This entry covers 16 crystals that contain silver. Their elastic constant C33, Poisson's ratio and shear modulus come from PBEsol calculations run in GPAW. Unlike the other columns, the mean atomic mass is not computed but simply read off from the formula.

\begin{tabular}{lrrrrr}
\hline
crystal & structure & mean atomic mass (u) & C33 (GPa) & Poisson's ratio & shear modulus (GPa) \\
\hline
Cu3AgO2 & R-3m & 55.1 & 115 & 0.440 & 11.2 \\
KAgCl2 & P-3m1 & 54.5 & 60 & 0.412 & 6.4 \\
TiAg4S4 & I-42m & 67.5 & 56 & 0.405 & 11.8 \\
InCuAg2 & P4/mmm & 98.5 & 137 & 0.391 & 26.4 \\
InAgSe2 & P-4m2 & 95.2 & 69 & 0.381 & 14.3 \\
K2AgBr3 & P-3m1 & 71.0 & 33 & 0.376 & 6.6 \\
GaAgSe2 & I-42d & 83.9 & 73 & 0.366 & 18.2 \\
AgGaS2 & P-4m2 & 60.4 & 105 & 0.364 & 22.1 \\
AgGaS2 & P3m1 & 60.4 & 195 & 0.359 & 27.2 \\
BeAg2SnS4 & I-42m & 59.0 & 106 & 0.359 & 22.2 \\
Ag3Pd & P-6m2 & 107.5 & 223 & 0.356 & 43.5 \\
NaLiAg2Se2 & P4mm & 67.3 & 64 & 0.347 & 15.0 \\
GaAgTe2 & I-42d & 108.2 & 63 & 0.336 & 18.5 \\
AlAgS2 & P3m1 & 49.7 & 197 & 0.322 & 35.6 \\
CaAg2S2 & P-3m1 & 64.0 & 104 & 0.315 & 30.1 \\
LuZnAgP2 & P3m1 & 82.0 & 154 & 0.299 & 44.9 \\
\hline
\end{tabular}

The elastic constant C33 ranges from 33 GPa for K2AgBr3 up to 223 GPa for Ag3Pd. The shear modulus mostly rises along with the elastic constant C33. It does not hold for Cu3AgO2 and GaAgTe2. Here the crystal with the higher elastic constant C33, Cu3AgO2 (115 GPa against 63 GPa), is also the one whose shear modulus is lower (11.2 GPa against 18.5 GPa). On average, the elastic constant C33 comes to 69 GPa for the 3 crystals that contain selenium and to 119 GPa for the remaining ones.